The following table gives calculated values for the mean nearest-neighbour distance, Debye temperature, Young's modulus and bulk modulus of 10 crystals of space group I2_12_12_1. All values come from r2SCAN calculations performed in VASP 6.6.1.

| crystal | mean nearest-neighbour distance (Å) | elastic Debye temperature (K) | Young's modulus (GPa) | bulk modulus (GPa) |
|---|---|---|---|---|
| InAgTeSe | 2.68 | 165.0 | 37.4 | 45.2 |
| MgGeSbAs | 2.56 | 259.9 | 63.6 | 51.0 |
| AlGaBiAs | 2.54 | 267.4 | 86.0 | 56.9 |
| AlGaSbAs | 2.52 | 320.7 | 96.7 | 63.3 |
| SiSn | 2.50 | 333.8 | 102.8 | 64.1 |
| MgGeAsP | 2.42 | 348.7 | 83.8 | 66.0 |
| MgSiAsP | 2.36 | 407.9 | 91.3 | 72.7 |
| CdSiAsP | 2.37 | 342.2 | 98.8 | 75.8 |
| SiGe | 2.38 | 475.3 | 151.4 | 84.7 |
| SiC | 1.80 | 1002.0 | 335.2 | 189.8 |

A larger mean nearest-neighbour distance is usually accompanied by a lower bulk modulus in this table. Not every crystal fits. SiGe has a larger mean nearest-neighbour distance than MgSiAsP (2.38 Å against 2.36 Å), but a higher bulk modulus (84.7 GPa against 72.7 GPa). Of all the entries, InAgTeSe shows the largest mean nearest-neighbour distance (2.68 Å) and SiC the smallest (1.80 Å).